## Crystals that contain oxygen: band gaps

Given below are band gaps of 15 crystals that contain oxygen, as calculated with LDA using FLEUR. The geometries used here come from an earlier relaxation with HSE06. The mean atomic mass is given by the chemical formula alone and was not calculated.

\begin{tabular}{lrrr}
\hline
crystal & structure & band gap (eV) & mean atomic mass (u) \\
\hline
Bi2TeO2 & I4/mmm & 0.000 & 115.51 \\
BaCaAlRuO6 & F-43m & 0.000 & 40.15 \\
In2O3 & R-3c & 1.107 & 55.53 \\
TiZnO3 & I4/mcm & 1.529 & 32.25 \\
ZnGeO3 & R3c & 1.810 & 37.20 \\
Al4CN2O & I-42m & 1.894 & 20.49 \\
Zn2GeSnO6 & R3 & 1.910 & 41.81 \\
AlCuO2 & R-3m & 1.949 & 30.63 \\
InAsO3 & R3m & 2.473 & 47.55 \\
BiVO4 & I4\_1/amd & 2.630 & 53.99 \\
TaVBi2O8 & I-4m2 & 2.824 & 64.82 \\
BaZrO3 & I4/mcm & 3.134 & 55.31 \\
LuGaO3 & R-3c & 3.792 & 58.54 \\
HfO2 & P4\_2/nmc & 4.470 & 70.16 \\
BeO & P4\_2/mnm & 7.200 & 12.51 \\
\hline
\end{tabular}

Knowing the mean atomic mass of a crystal here says little about its band gap.

Calculated band gaps at the LDA level are usually lower than measured ones.